PBEsol calculations with VASP were performed for 13 crystals that contain chlorine, and the resulting formation energy, mean nearest-neighbour distance and band gap are given in the table. The mean atomic mass column is determined by the formula of each crystal, not by the calculations.

```json
[
  {"crystal": "K4Cl3F (Pm-3m)", "mean atomic mass (u)": 35, "formation energy (eV/atom)": -2.10, "mean nearest-neighbour distance (Å)": 3.05, "band gap (eV)": 4.85},
  {"crystal": "CsRbYTlCl6 (F-43m)", "mean atomic mass (u)": 72, "formation energy (eV/atom)": -1.95, "mean nearest-neighbour distance (Å)": 2.91, "band gap (eV)": 3.87},
  {"crystal": "KNaCl2 (Cmcm)", "mean atomic mass (u)": 33, "formation energy (eV/atom)": -1.75, "mean nearest-neighbour distance (Å)": 2.81, "band gap (eV)": 3.43},
  {"crystal": "NaLiICl (P4/mmm)", "mean atomic mass (u)": 48, "formation energy (eV/atom)": -1.56, "mean nearest-neighbour distance (Å)": 2.85, "band gap (eV)": 4.19},
  {"crystal": "K4NbBiCl12 (R-3m)", "mean atomic mass (u)": 49, "formation energy (eV/atom)": -1.56, "mean nearest-neighbour distance (Å)": 2.67, "band gap (eV)": 0.70},
  {"crystal": "CsCdCl3 (cubic perovskite)", "mean atomic mass (u)": 70, "formation energy (eV/atom)": -1.53, "mean nearest-neighbour distance (Å)": 2.82, "band gap (eV)": 1.67},
  {"crystal": "Rb2CdI2Cl2 (I4/mmm)", "mean atomic mass (u)": 87, "formation energy (eV/atom)": -1.47, "mean nearest-neighbour distance (Å)": 2.95, "band gap (eV)": 2.33},
  {"crystal": "Rb2GaTlCl6 (P4/mmm)", "mean atomic mass (u)": 66, "formation energy (eV/atom)": -1.33, "mean nearest-neighbour distance (Å)": 2.77, "band gap (eV)": 0.00},
  {"crystal": "CdHClO (P6_3mc)", "mean atomic mass (u)": 41, "formation energy (eV/atom)": -1.15, "mean nearest-neighbour distance (Å)": 1.73, "band gap (eV)": 2.42},
  {"crystal": "Cs4Sb3Cl3 (Cm)", "mean atomic mass (u)": 100, "formation energy (eV/atom)": -1.03, "mean nearest-neighbour distance (Å)": 3.14, "band gap (eV)": 0.00},
  {"crystal": "Ag5Cl4F (I4/mmm)", "mean atomic mass (u)": 70, "formation energy (eV/atom)": -0.48, "mean nearest-neighbour distance (Å)": 2.51, "band gap (eV)": 0.20},
  {"crystal": "Cu5PS4Cl2 (Amm2)", "mean atomic mass (u)": 46, "formation energy (eV/atom)": -0.34, "mean nearest-neighbour distance (Å)": 2.19, "band gap (eV)": 1.25},
  {"crystal": "Fe2AsCl (R3m)", "mean atomic mass (u)": 56, "formation energy (eV/atom)": 0.05, "mean nearest-neighbour distance (Å)": 2.28, "band gap (eV)": 0.00}
]
```

With 0.05 eV/atom, the formation energy of Fe2AsCl is the highest in the set. The lowest formation energy, -2.10 eV/atom, is calculated for K4Cl3F. A broad inverse correlation between band gap and formation energy is observed, with a larger band gap mostly going together with a lower formation energy.

This tendency is not followed by CdHClO and K4NbBiCl12. Although the band gap of CdHClO is larger (2.42 eV against 0.70 eV), its formation energy of -1.15 eV/atom is higher than the -1.56 eV/atom of K4NbBiCl12. The 3 crystals that contain potassium show a mean formation energy of -1.80 eV/atom, compared with -1.08 eV/atom for the remaining ones.

It should be kept in mind that such calculations do not show whether every one of these crystals can be made. Some of them exist only on paper.